### Calculated values of electron affinity, band gap and ionisation energy for single layers

The table below lists the electron affinity, band gap and ionisation energy of 10 single layers, which I calculated with HSEsol in VASP 6.6.1. All calculations used structures that had previously been relaxed with PBEsol.

```
crystal        electron affinity (eV)  band gap (eV)  ionisation energy (eV)
KI                               1.48            5.1                     6.6
W3MoSe8                          3.52            2.1                     5.6
In2S3                            3.86            2.7                     6.5
PbSb2Te4                         4.32            1.1                     5.4
CoCl2                            4.08            3.7                     7.8
W3MoS8                           3.81            2.4                     6.2
CaCdCl4                          3.43            5.6                     9.0
In2SbAsTe3Se3                    4.96            0.9                     5.8
W3MoO8                           5.22            1.9                     7.1
HfTeS                            4.78            0.8                     5.6
```

Looking at the band gaps and electron affinities together, a larger band gap is mostly accompanied by a smaller electron affinity. The tendency does not hold for CoCl2 and W3MoSe8. The band gap of CoCl2 is larger (3.7 eV, against 2.1 eV for W3MoSe8). Its electron affinity is larger (4.08 eV, against 3.52 eV).